### The formation energy and band gap of crystals that contain mercury, calculated

Calculated values of formation energy and band gap follow for 10 crystals that contain mercury. Method: r2SCAN. Program: GPAW 26.7.0.

| crystal | structure | formation energy (eV/atom) | band gap (eV) |
|---|---|---|---|
| Hg6Sb3As | R-3m | 0.250 | 0.000 |
| Be7HgTe8 | Pm | -0.405 | 1.475 |
| Cu2HgSnS4 | I-42m | -0.413 | 0.000 |
| CaHgGeSb2 | P-6m2 | -0.219 | 0.000 |
| CdHg3Te3Se | Cm | -0.324 | 0.000 |
| CdHgP4 | F222 | -0.086 | 0.325 |
| HgSnSe2 | R-3m | -0.286 | 0.000 |
| Na4Li8Hg3Pb | Pm-3m | -0.224 | 0.000 |
| Mn4Hg2TeSe5 | P3m1 | -0.627 | 0.000 |
| Cu4Hg2GePbSe2S6 | Cm | -0.330 | 0.000 |

The lowest formation energy is that of Mn4Hg2TeSe5, -0.627 eV/atom. The highest is that of Hg6Sb3As, 0.250 eV/atom. Knowing the band gap of a crystal in this table says little about its formation energy.

A calculated crystal is not necessarily one that can be made, and some of those here exist only on paper.